Mean nearest-neighbour distance, electron affinity and band gap across films with (11-20) faces

This table covers 14 films with (11-20) faces. It shows mean nearest-neighbour distance, electron affinity and band gap. These were computed with LDA, using CP2K.

| crystal | crystal structure | film | mean nearest-neighbour distance (Å) | electron affinity (eV) | band gap (eV) |
|---|---|---|---|---|---|
| Zn2TeSe(11-20) | P3m1 | 4.1 Å | 2.3987 | 2.96 | 2.876 |
| Y2O3(11-20) | P-3m1 | 3.6 Å | 2.0882 | 2.03 | 2.817 |
| Zn3Cd2Se2S3(11-20) | R3m | 5.9 Å | 2.3269 | 3.94 | 2.104 |
| GaAlN2(11-20) | – | 8 Å, Ga at the surface | 1.8519 | 3.76 | 2.079 |
| ZnCdTe2(11-20) | P3m1 | 8.8 Å | 2.6229 | 3.56 | 1.916 |
| AlGaSbAs(11-20) | R3m | 4.1 Å | 2.4373 | 3.82 | 1.468 |
| Pb2SeS(11-20) | R3m | 4.2 Å | 2.6867 | 3.54 | 1.422 |
| CdPbSeS(11-20) | R3m | 6.0 Å | 2.5275 | 3.89 | 1.230 |
| ZnHgSe2(11-20) | R3m | 8.3 Å | 2.4411 | 4.49 | 1.089 |
| InAgSe2(11-20) | P3m1 | 6.4 Å | 2.5378 | 4.76 | 0.688 |
| CdGeTe2(11-20) | – | 8 Å, Cd at the surface | 2.7528 | 4.55 | 0.589 |
| Ge2SnTe2Se(11-20) | P3m1 | 4.2 Å | 2.6880 | 4.18 | 0.568 |
| GeSnTe2(11-20) | – | 8 Å, Sn at the surface | 2.8554 | 4.24 | 0.232 |
| Ge3Pb2Te5(11-20) | – | 10 Å, Pb at the surface | 2.8134 | 4.13 | 0.231 |

Compare electron affinity and band gap. In most cases, the crystal with the larger electron affinity has the smaller band gap. The tendency does not hold for Zn3Cd2Se2S3(11-20) and Pb2SeS(11-20). The electron affinity is 3.94 eV for Zn3Cd2Se2S3(11-20) and 3.54 eV for Pb2SeS(11-20). The band gap is 2.104 eV for Zn3Cd2Se2S3(11-20) and 1.422 eV for Pb2SeS(11-20), so larger for Zn3Cd2Se2S3(11-20). The electron affinity ranges from 2.03 eV for Y2O3(11-20) to 4.76 eV for InAgSe2(11-20).